The table below lists the maximum zone-centre phonon frequency without LO shift, volume per atom and shear modulus of 8 crystals of space group Cm, all of which were calculated with PET-OMat-S in UPET 0.3.1.

| crystal | max. phonon at Γ, no LO shift (cm⁻¹) | volume per atom (Å³) | shear modulus (GPa) |
|---|---|---|---|
| BeCdSeS | 583 | 21.3 | 28.0 |
| Ga3In2Sb3As2 | 226 | 29.8 | 25.5 |
| Mg3CdTe4 | 267 | 35.0 | 12.3 |
| Al5GaP5N | 548 | 18.9 | 50.2 |
| Nb3CrC2N2 | 670 | 10.7 | 159.9 |
| Mg2ZnHgS4 | 347 | 23.3 | 20.9 |
| AlB5P2N4 | 1350 | 10.8 | 65.5 |
| AlIn4As5 | 321 | 28.4 | 27.8 |

The volume per atom and the shear modulus broadly move in opposite directions, so that crystals whose volume per atom is larger usually have a lower shear modulus. Not all crystals follow the trend, as Ga3In2Sb3As2 and Mg2ZnHgS4 show. The volume per atom is larger for Ga3In2Sb3As2 (29.8 Å³ versus 23.3 Å³), but the shear modulus of Ga3In2Sb3As2, 25.5 GPa, is higher than that of Mg2ZnHgS4, 20.9 GPa.

The volume per atom of Mg3CdTe4, 35.0 Å³, is the largest in the set, whereas that of Nb3CrC2N2, 10.7 Å³, is the smallest. A close match in volume per atom between Nb3CrC2N2 and AlB5P2N4, 10.7 Å³ compared with 10.8 Å³, does not carry over to the shear modulus, which is 159.9 GPa for the former and 65.5 GPa for the latter. The 3 crystals that contain nitrogen have a mean volume per atom of 13.5 Å³, while the remaining crystals average 27.6 Å³.